For 8 crystals that contain silicon the mean nearest-neighbour distance and density were computed with PET-OMat-S, using UPET 0.3.1, and the results are listed below.

```
crystal,mean nearest-neighbour distance (Å),density (g/cm³)
K2La2SiC3O12 (Pm),1.61,3.455
MgCo6Si5Ge (P-6m2),2.37,6.220
Ge2SiN4 (Imma),1.91,5.677
Si5Ge2C3 (Cm),2.02,3.788
NiIrSiGe (P2_1/m),2.38,10.213
Si5Ge5SnC (Cm),2.27,4.230
Si5Pb3 (Pmm2),2.50,5.746
LiSi2N3 (Cmc2_1),1.78,2.942
```

In most cases, a crystal whose mean nearest-neighbour distance is larger also has a density that is higher. The trend does not hold everywhere. Si5Ge2C3 has a larger mean nearest-neighbour distance than Ge2SiN4 (2.02 Å vs. 1.91 Å), and still its density (3.788 g/cm³) is lower than that of Ge2SiN4 (5.677 g/cm³). At the top end of the density column sits NiIrSiGe with 10.213 g/cm³. At the bottom end sits LiSi2N3 with 2.942 g/cm³.

These calculations do not show which of the crystals can be made in practice, and some are known only on paper.